For 10 crystals that contain sodium, the table gives the mean nearest-neighbour distance, shear modulus and bulk modulus that PBEsol calculations in VASP yield.

| crystal | structure | mean nearest-neighbour distance (Å) | shear modulus (GPa) | bulk modulus (GPa) |
|---|---|---|---|---|
| Na3AsS4 | P-43m | 2.4121 | 3.0 | 9 |
| CsNaCl2 | Cmcm | 2.9021 | 9.8 | 19 |
| Na2HI | P4/mmm | 2.9837 | 10.3 | 17 |
| Na5Br2Cl3 | C2/m | 2.8050 | 14.1 | 25 |
| NaAgAu2F8 | I422 | 2.0348 | 16.2 | 42 |
| NaSbTe2 | R-3m | 3.1000 | 17.6 | 31 |
| Na2PdC2 | P-3m1 | 1.9519 | 21.6 | 49 |
| Na3IO | Pm-3m | 2.5293 | 22.2 | 32 |
| NaTa3O8 | Pmmn | 1.9042 | 25.8 | 68 |
| BaNaF3 | cubic perovskite | 2.2684 | 33.0 | 64 |

Of all entries, NaSbTe2 has the largest mean nearest-neighbour distance, at 3.1000 Å, and NaTa3O8 the smallest mean nearest-neighbour distance, at 1.9042 Å. The mean nearest-neighbour distance and the bulk modulus tend to move in opposite directions: a larger mean nearest-neighbour distance usually comes with a lower bulk modulus. Compare NaSbTe2 with Na3AsS4: the mean nearest-neighbour distance is 3.1000 Å for NaSbTe2 and 2.4121 Å for Na3AsS4, while the bulk modulus is 31 GPa and 9 GPa. So the crystal with the larger mean nearest-neighbour distance here has the higher bulk modulus.